Let us work through a set of 9 point defects in crystals that contain titanium. Their substitution energy and density of states near the Fermi level were calculated with VASP 6.6.1 at the r2SCAN level and are listed below.

| crystal | crystal structure | defect | substitution energy (eV) | DOS within 0.4 eV of the Fermi level (states/eV per atom) |
|---|---|---|---|---|
| TiTaCN | R3m | O-doped, cell of 28 atoms | -2.37 | 0.36 |
| TiH2 | fluorite | N-doped, cell of 24 atoms | -1.18 | 0.39 |
| Ti3In | P6_3/mmc | Sn-doped, cell of 24 atoms | -0.64 | 1.06 |
| TiAu | P4/nmm | Pd-doped, cell of 32 atoms | -0.20 | 0.55 |
| Ti7Nb3Si6 | P-62m | Sc-doped, cell of 32 atoms | -0.07 | 0.74 |
| TiAg | P4/nmm | Ta-doped, cell of 32 atoms | 0.52 | 0.58 |
| TiTaAl6 | Cmmm | Sn-doped, cell of 32 atoms | 1.12 | 0.27 |
| HfTi2N3 | P-3m1 | Na-doped, cell of 24 atoms | 1.77 | 0.32 |
| Ti4O5 | I4/m | W-doped, cell of 36 atoms | 4.74 | 0.43 |

The substitution energy and the density of states near the Fermi level do not seem to follow each other here in any clear way. Of all the crystals listed, W-doped Ti4O5 has the highest substitution energy, 4.74 eV, while O-doped TiTaCN has the lowest, -2.37 eV.

We treat the defects as neutral and take the energies for atoms exchanged with the pure elements.